Crystals of space group Pmmm that contain antimony: lattice parameter b, lattice parameter a and density

Calculated lattice parameter b, lattice parameter a and density for 7 crystals of space group Pmmm that contain antimony are given in the table. The calculations used PET-OMat-S as implemented in UPET.

| crystal | b (Å) | a (Å) | density (g/cm³) |
|---|---|---|---|
| ZnInCuSb2 | 3.8953 | 3.169 | 6.9 |
| LiSbS2 | 3.7596 | 3.416 | 3.5 |
| AgSbS2 | 3.8701 | 3.572 | 4.8 |
| Ti2AlSb | 4.0991 | 3.907 | 5.7 |
| Ti4Al2BiSb | 4.5724 | 3.939 | 6.5 |
| LiLaCdSb2 | 4.3765 | 4.254 | 6.3 |
| CaLiAlSb2 | 5.3454 | 4.318 | 3.1 |

The lattice parameter a and the lattice parameter b broadly rise together. Crystals with a larger lattice parameter a mostly also have a larger lattice parameter b. An exception is LiSbS2: its lattice parameter a (3.416 Å) is larger than that of ZnInCuSb2 (3.169 Å), yet its lattice parameter b (3.7596 Å) is smaller than that of ZnInCuSb2 (3.8953 Å). Averaged over the 3 crystals that contain aluminium, the lattice parameter b is 4.6723 Å. For the rest of the table the mean is 3.9754 Å.